The table below contains 6 manganese-doped crystals, together with their density of states near the Fermi level and distance to the site's neighbours as calculated in VASP 6.6.1 with PBE.

```
crystal	crystal structure	defect	DOS within 0.4 eV of the Fermi level (states/eV per atom)	mean distance to neighbours (Å)
Ir2P	antifluorite	Mn-doped, cell of 24 atoms	0.33	2.468
Mg3FeB8	Cmmm	Mn-doped, cell of 24 atoms	0.32	2.378
CoNiSi4	P4/mmm	Mn-doped, cell of 24 atoms	0.34	2.327
TiSiN2	R-3m	Mn-doped, cell of 28 atoms	0.25	2.262
FeB4	Pnnm	Mn-doped, cell of 40 atoms	0.32	2.139
InCu3O2	R-3m	Mn-doped, cell of 24 atoms	0.17	1.911
```

As a general tendency, the density of states near the Fermi level is higher where the distance to the site's neighbours is larger. The tendency does not hold for every pair. For Mn-doped Ir2P, the distance to the site's neighbours is larger than for Mn-doped CoNiSi4 (2.468 Å and 2.327 Å), but the density of states near the Fermi level is lower (0.33 states/eV per atom and 0.34 states/eV per atom). The density of states near the Fermi level ranges from 0.17 states/eV per atom for Mn-doped InCu3O2 to 0.34 states/eV per atom for Mn-doped CoNiSi4.